# Calculated formation energy and density for crystals that contain copper

With r2SCAN in the unnamed code, we calculate the formation energy and density of 11 crystals that contain copper and list them below.

```
crystal      structure  formation energy (eV/atom)  density (g/cm³)
CaCu2Sn2        I4/mmm                       −0.30            6.302
Cu3Au3Bi2         Amm2                        0.12           13.207
Al4Ni5Cu7        P-43m                       −0.29            7.599
CaCu2SnSe3S         Cm                       −0.78            4.645
CuPt              Pmmn                       −0.11           15.803
ThCu2Pb2        P4/nmm                       −0.13           11.562
NiCu              R-3m                        0.05            9.361
LiCuB2C2         P-3m1                       −0.12            4.107
Cu2HgSiS4        I-42m                       −0.51            5.233
CaCuP         P6_3/mmc                       −1.00            4.066
AlCu7            Fm-3m                       −0.09            8.312
```

The formation energy and the density mostly go up together in this table. The tendency fails for LiCuB2C2 against CaCu2Sn2: the formation energy of LiCuB2C2 is higher (−0.12 eV/atom versus −0.30 eV/atom), and still its density is lower (4.107 g/cm³ versus 6.302 g/cm³). The mean density comes to 5.004 g/cm³ for the 3 crystals that contain calcium, against 9.398 g/cm³ for the rest.